### Formation energy and density of states near the Fermi level, crystals that contain tantalum

Calculated formation energy and density of states near the Fermi level of 14 crystals that contain tantalum. Method rev-vdW-DF2, program VASP. The mean atomic mass is not calculated but taken from the formula.

| crystal | formation energy (eV/atom) | DOS within 0.2 eV of the Fermi level (states/eV per atom) | mean atomic mass (u) |
|---|---|---|---|
| Ta5V (Cmmm) | 0.0353 | 1.467 | 159.3 |
| TaReTe4 (P-6m2) | -0.0666 | 0.811 | 146.3 |
| TaSnTe3Se (P3m1) | -0.1573 | 0.823 | 126.9 |
| ZrTaTe2Se2 (P-6m2) | -0.7176 | 0.827 | 114.2 |
| Hf2TaTe3S3 (Cm) | -1.0589 | 0.455 | 113.0 |
| TaMoTe2SeS (P3m1) | -0.5461 | 0.585 | 107.2 |
| Ta2WSe4S2 (P3m1) | -0.8049 | 0.551 | 102.9 |
| TaMoSe4 (P2/m) | -0.6237 | 0.535 | 98.8 |
| TaN (WC type) | -1.3449 | 0.035 | 97.5 |
| HfTaSe2S2 (P2/m) | -1.2405 | 0.342 | 96.9 |
| Ta2P3 (P-6m2) | -0.6612 | 0.571 | 91.0 |
| TaPt2S6 (C2/m) | -0.6274 | 0.517 | 84.8 |
| TaRuPb2O6 (Pmm2) | -1.8131 | 0.308 | 79.2 |
| TaAl3 (I4/mmm) | -0.3187 | 0.157 | 65.5 |

Mostly, a crystal with a higher density of states near the Fermi level also has a higher mean atomic mass. Against the trend, Ta2P3 has a higher density of states near the Fermi level than Hf2TaTe3S3, 0.571 states/eV per atom against 0.455 states/eV per atom, while its mean atomic mass of 91.0 u is lower than the 113.0 u of Hf2TaTe3S3. Likewise, TaPt2S6 has a higher density of states near the Fermi level than TaN (0.517 states/eV per atom against 0.035 states/eV per atom) but a lower mean atomic mass (84.8 u against 97.5 u). The highest density of states near the Fermi level belongs to Ta5V at 1.467 states/eV per atom, the lowest density of states near the Fermi level to TaN at 0.035 states/eV per atom.